## Debye temperature, estimated Vickers hardness and density in crystals of space group Imm2 that contain arsenic, calculated values

The table lists Debye temperature, estimated Vickers hardness and density for 10 crystals of space group Imm2 that contain arsenic. All values were calculated with PET-OMat-S+D3(BJ) in UPET 0.3.1.

<table>
<tr><th>crystal</th><th>elastic Debye temperature (K)</th><th>estimated Vickers hardness (GPa)</th><th>density (g/cm³)</th></tr>
<tr><td>Al2In5As6P</td><td>270</td><td>4.4</td><td>4.990</td></tr>
<tr><td>AlGa2Sb2As</td><td>280</td><td>4.8</td><td>5.011</td></tr>
<tr><td>AlGa4In2As7</td><td>290</td><td>5.0</td><td>5.143</td></tr>
<tr><td>Al2InAsP2</td><td>375</td><td>5.8</td><td>3.740</td></tr>
<tr><td>Al4GaAs5</td><td>367</td><td>6.0</td><td>4.021</td></tr>
<tr><td>Al3AsP2</td><td>470</td><td>6.6</td><td>2.865</td></tr>
<tr><td>Al5AsP4</td><td>494</td><td>6.8</td><td>2.674</td></tr>
<tr><td>Ga3AsP2</td><td>382</td><td>7.0</td><td>4.552</td></tr>
<tr><td>Ga5AsP4</td><td>398</td><td>7.3</td><td>4.394</td></tr>
<tr><td>B3AsP2</td><td>860</td><td>21.3</td><td>3.874</td></tr>
</table>

For density, the top value is 5.143 g/cm³, for AlGa4In2As7. The bottom value is 2.674 g/cm³, for Al5AsP4. There is a tendency here. Crystals with a higher density usually have a lower Debye temperature. Compare AlGa4In2As7 with Al2In5As6P. AlGa4In2As7 has the higher density (5.143 g/cm³ against 4.990 g/cm³), but its Debye temperature is higher (290 K against 270 K). The series B3AsP2 3.874 g/cm³, Al3AsP2 2.865 g/cm³, Ga3AsP2 4.552 g/cm³ replaces one element by the next one down its group. The density goes up at some steps and down at others. Mean density: 4.624 g/cm³ for the 5 crystals that contain gallium, 3.629 g/cm³ for the rest. These calculations do not show whether all of these crystals can be made. Some exist only on paper.